# Table of crystals that contain magnesium with Poisson's ratio, elastic constant C44 and shear modulus

Here are 14 crystals that contain magnesium with their Poisson's ratio, elastic constant C44 and shear modulus. These values come from PET-OMat-S calculations run in UPET 0.3.1.

```
crystal        structure  Poisson's ratio  C44 (GPa)  shear modulus (GPa)
MgNbPt2           P4/mmm           0.2715     108.81                 85.1
MgAlInO4             R3m           0.3095      70.33                 67.3
MgSnN2             P-4m2           0.2763      86.44                 63.7
MgO          zinc blende           0.2988      80.76                 52.7
Mg2WGeO6              R3           0.3242      62.25                 51.2
Mg4MnN4            P-43m           0.3150      37.80                 47.9
LiMgPd2          Heusler           0.3159      49.09                 35.1
Mg3Ni         Cu3Au type           0.3108      55.01                 26.6
MgCdCo2O4           P3m1           0.3917      21.60                 25.2
Mg2Zn2TeS3          P3m1           0.3150      17.88                 21.5
SrMg2Bi2           P-3m1           0.2342      21.61                 20.3
MgZn5Te3Se3         P3m1           0.3048      16.04                 20.2
MgCdHgS3            P3m1           0.3534      15.00                 17.1
Mg3Hg         Cu3Au type           0.3516      23.56                 13.9
```

On the whole, shear modulus and elastic constant C44 rise together here. Where the shear modulus is higher, the elastic constant C44 is usually higher as well. Compare Mg2Zn2TeS3 with Mg3Hg. Although Mg2Zn2TeS3 has the higher shear modulus, 21.5 GPa against 13.9 GPa, its elastic constant C44 of 17.88 GPa is lower than that of Mg3Hg, 23.56 GPa. The shear modulus ranges from 13.9 GPa for Mg3Hg up to 85.1 GPa for MgNbPt2.

Not every crystal in this list can necessarily be made. Calculations of this kind cannot show that, and some of the entries exist only on paper.